Results for point defects in crystals that contain iodine, maximum atomic spin moment and gap between filled and empty levels

The table lists 12 point defects in crystals that contain iodine. For each, the maximum atomic spin moment and gap between filled and empty levels come from HSE06@PBE calculations run in GPAW. These values rest on structures relaxed with PBE.

```
crystal	crystal structure	defect	max. spin moment of an atom (μB)	gap between filled and empty levels (eV)
SrI2	Pnma	I vacancy (3-fold site), cell of 23 atoms	0.031	0.725
KIO4	I4_1/a	Se-doped, cell of 24 atoms	0.145	1.001
InTeI	–	12.5% Sb, sheet	0.182	0.862
LiPbIO	C2/m	I interstitial, cell of 25 atoms	0.189	0.866
CsTlICl	P4mm	25% Se	0.201	0.741
BaLi4Se2I2	P4/mmm	Bi-doped, cell of 36 atoms	0.241	1.101
Li2HgI4	P-42m	Hg vacancy, cell of 27 atoms	0.244	1.470
CsI3	Pnma	25% Ba	0.261	1.300
LiIO3	P6_3	I vacancy, cell of 29 atoms	0.267	3.136
Ba2I2O	Ibam	12.5% Se	0.290	1.631
BaI2	Pnma	12.5% Se	0.305	1.683
BaIF	P4/nmm	Te-doped, cell of 24 atoms	0.331	1.121
```

There is a tendency for the maximum atomic spin moment to be larger in crystals whose gap between filled and empty levels is larger. Se-doped KIO4 and CsTlICl with 25% Se go against this. The gap between filled and empty levels of Se-doped KIO4 is larger (1.001 eV against 0.741 eV), but its maximum atomic spin moment is smaller (0.145 μB against 0.201 μB).